**The band gap, density and mean nearest-neighbour distance of selected crystals of space group Cmm2 that contain oxygen, as calculated**

The data set covers 15 crystals of space group Cmm2 that contain oxygen. For each of them the band gap, density and mean nearest-neighbour distance were calculated in VASP with r2SCAN, and the results are listed in the table.

| crystal | band gap (eV) | density (g/cm³) | mean nearest-neighbour distance (Å) |
|---|---|---|---|
| V2MoO8 | 1.11 | 3.78 | 1.7289 |
| V2WO8 | 1.26 | 4.86 | 1.7424 |
| Si2GeSnO8 | 3.29 | 5.65 | 1.8144 |
| Nb2MoO8 | 1.62 | 4.42 | 1.8425 |
| SiGeSn2O8 | 2.28 | 6.28 | 1.8703 |
| Ta2MoO8 | 1.58 | 6.38 | 1.8788 |
| TaVRu2O8 | 0.00 | 7.36 | 1.9260 |
| TiIr2WO8 | 0.79 | 9.37 | 1.9287 |
| TaVIr2O8 | 0.40 | 9.52 | 1.9306 |
| Ti2VWO8 | 0.00 | 5.95 | 1.9372 |
| IrRuW2O8 | 0.00 | 9.85 | 1.9450 |
| TiGeSn2O8 | 2.36 | 6.11 | 1.9462 |
| Hf2NbVO8 | 0.59 | 7.40 | 2.0071 |
| Hf2TaVO8 | 0.72 | 8.42 | 2.0088 |
| ZrHfTaNbO8 | 0.00 | 7.56 | 2.0348 |

A higher density mostly goes together with a larger mean nearest-neighbour distance in this set, with some exceptions. An example that runs the other way is TiIr2WO8, whose density of 9.37 g/cm³ is higher than the 6.11 g/cm³ of TiGeSn2O8, while its mean nearest-neighbour distance, 1.9287 Å, is smaller than the 1.9462 Å found for TiGeSn2O8. A further exception is TaVIr2O8, which has a higher density than Hf2NbVO8 (9.52 g/cm³ against 7.40 g/cm³), yet its mean nearest-neighbour distance, at 1.9306 Å, is smaller than that of Hf2NbVO8, which is 2.0071 Å.